Shear modulus, formation energy, bulk modulus and volume per atom for crystals of space group Cm that contain carbon

The table below gives the shear modulus, formation energy, bulk modulus and volume per atom of 8 crystals of space group Cm that contain carbon, which I calculated with PET-MAD-S 1.6 in UPET 0.3.1.

| crystal | shear modulus (GPa) | formation energy (eV/atom) | bulk modulus (GPa) | volume per atom (Å³) |
|---|---|---|---|---|
| Ta2V3CN4 | 229.71 | −1.18 | 298.47 | 9.64 |
| Hf4TaNb2C7 | 172.16 | −0.97 | 244.97 | 11.83 |
| Ta5NbC3 | 111.07 | −0.71 | 245.53 | 13.87 |
| HfSi4C5 | 118.10 | −0.24 | 200.84 | 11.31 |
| SrTaNb2C6 | 42.03 | −0.05 | 169.25 | 12.55 |
| Ge9C | 49.36 | 0.22 | 75.33 | 20.28 |
| Si2Ge2SnC | 52.31 | 0.29 | 92.11 | 18.73 |
| Ge2SnC3 | 123.29 | 0.53 | 162.54 | 13.31 |

Of all entries, Ge9C shows the largest volume per atom (20.28 Å³) and Ta2V3CN4 the smallest (9.64 Å³). On the whole, the bulk modulus falls as the volume per atom rises, though not for every pair. Ta5NbC3 and HfSi4C5 go against this: Ta5NbC3 has the larger volume per atom of the two (13.87 Å³ against 11.31 Å³), yet its bulk modulus is higher (245.53 GPa against 200.84 GPa). Mean volume per atom: 17.44 Å³ for the 3 crystals that contain germanium, 11.84 Å³ for the rest.